### Computed Poisson's ratio, Debye temperature and mean nearest-neighbour distance across crystals of space group I-4m2 that contain oxygen

For 10 crystals of space group I-4m2 that contain oxygen, we calculated the Poisson's ratio, Debye temperature and mean nearest-neighbour distance with MACE-MPA-0+D3(BJ) as implemented in MACE.

```json
[
  {"crystal": "Hf2SiSnO8", "Poisson's ratio": 0.3717, "elastic Debye temperature (K)": 413.62, "mean nearest-neighbour distance (Å)": 1.85},
  {"crystal": "ScTaO4", "Poisson's ratio": 0.3537, "elastic Debye temperature (K)": 429.38, "mean nearest-neighbour distance (Å)": 2.00},
  {"crystal": "ZrHf5Si2O16", "Poisson's ratio": 0.3315, "elastic Debye temperature (K)": 502.23, "mean nearest-neighbour distance (Å)": 1.90},
  {"crystal": "Y2AsPO8", "Poisson's ratio": 0.3184, "elastic Debye temperature (K)": 511.70, "mean nearest-neighbour distance (Å)": 1.75},
  {"crystal": "LaNbSi2O8", "Poisson's ratio": 0.3480, "elastic Debye temperature (K)": 514.10, "mean nearest-neighbour distance (Å)": 1.75},
  {"crystal": "ScNbGe2O8", "Poisson's ratio": 0.3397, "elastic Debye temperature (K)": 565.40, "mean nearest-neighbour distance (Å)": 1.81},
  {"crystal": "YNbSi2O8", "Poisson's ratio": 0.3221, "elastic Debye temperature (K)": 623.77, "mean nearest-neighbour distance (Å)": 1.73},
  {"crystal": "ScTaSi2O8", "Poisson's ratio": 0.3007, "elastic Debye temperature (K)": 650.02, "mean nearest-neighbour distance (Å)": 1.71},
  {"crystal": "ScNbSi2O8", "Poisson's ratio": 0.3111, "elastic Debye temperature (K)": 705.44, "mean nearest-neighbour distance (Å)": 1.71},
  {"crystal": "TaNbB2O8", "Poisson's ratio": 0.2661, "elastic Debye temperature (K)": 740.95, "mean nearest-neighbour distance (Å)": 1.57}
]
```

- On the whole, the mean nearest-neighbour distance and the Debye temperature move in opposite directions, with a larger mean nearest-neighbour distance mostly matching a lower Debye temperature.
- The tendency does not hold for ScNbGe2O8 and Y2AsPO8. Although ScNbGe2O8 has a larger mean nearest-neighbour distance, 1.81 Å compared with 1.75 Å, its Debye temperature of 565.40 K is higher than the 511.70 K of Y2AsPO8.
- The largest mean nearest-neighbour distance in the table belongs to ScTaO4, at 2.00 Å, and the smallest mean nearest-neighbour distance to TaNbB2O8, at 1.57 Å.
- The series ScNbSi2O8 1.71 Å, YNbSi2O8 1.73 Å, LaNbSi2O8 1.75 Å replaces one element by the next one down its group. The mean nearest-neighbour distance rises with each replacement.